Below are 13 crystals of space group P-6m2 that contain nitrogen. Their densities of states near the Fermi level come from calculations with LDA (VWN), run in FLEUR MaX-R8.1. The atomic positions and cell shapes had already been relaxed with PBEsol. The present calculations start from those structures. Unlike the other columns, the mean atomic mass was not computed. It is simply read off from the formula.

```
crystal,DOS within 0.2 eV of the Fermi level (states/eV per atom),mean atomic mass (u)
ZrTiN2,0.275,41.8
TiNbN2,0.454,42.2
ZrVN2,0.485,42.5
Nb2Mo3N5,0.390,54.4
HfTiN2,0.269,63.6
TiTaN2,0.439,64.2
W2Mo3N5,0.558,72.6
ZrHfN2,0.259,74.4
ZrTaN2,0.361,75.0
HfMoN2,0.424,75.6
Ag6AsN,0.414,92.0
HfTaN2,0.320,96.9
TaWN2,0.411,98.2
```

The highest density of states near the Fermi level in this set belongs to W2Mo3N5, and the lowest density of states near the Fermi level belongs to ZrHfN2. Their values are 0.558 states/eV per atom and 0.259 states/eV per atom. The density of states near the Fermi level does not follow the mean atomic mass in any obvious way. Neither one rises or falls with the other across the table. ZrTiN2 has a mean atomic mass of 41.8 u and TiNbN2 one of 42.2 u, so the two are nearly equal in this respect. Their density of states near the Fermi level tells a different story: 0.275 states/eV per atom for ZrTiN2, 0.454 states/eV per atom for TiNbN2.